The table below lists effective hole mass and minimum direct gap for 9 crystals of three elements, calculated with LDA in FLEUR. The crystal structures had been relaxed with PBEsol before these calculations.

| crystal | structure | hole mass (mₑ) | minimum direct gap (eV) |
|---|---|---|---|
| NbAsO4 | Cmmm | 1.67 | 0.6 |
| TiNiGe | half-Heusler | 0.88 | 1.3 |
| RbScSe2 | R-3m | 0.36 | 1.9 |
| KLuTe2 | R-3m | 0.28 | 2.0 |
| Sr2TiO4 | I4/mmm | 1.47 | 2.1 |
| HfPtSi | half-Heusler | 0.44 | 2.1 |
| PbTiO3 | P4mm | 0.46 | 2.2 |
| Li2PtH4 | I4/mmm | 0.99 | 2.2 |
| MgGeN2 | R-3m | 0.70 | 2.7 |

The minimum direct gap is largest for MgGeN2, with 2.7 eV, and smallest for NbAsO4, with 0.6 eV. Across these crystals, the minimum direct gap does not follow the effective hole mass in any obvious way.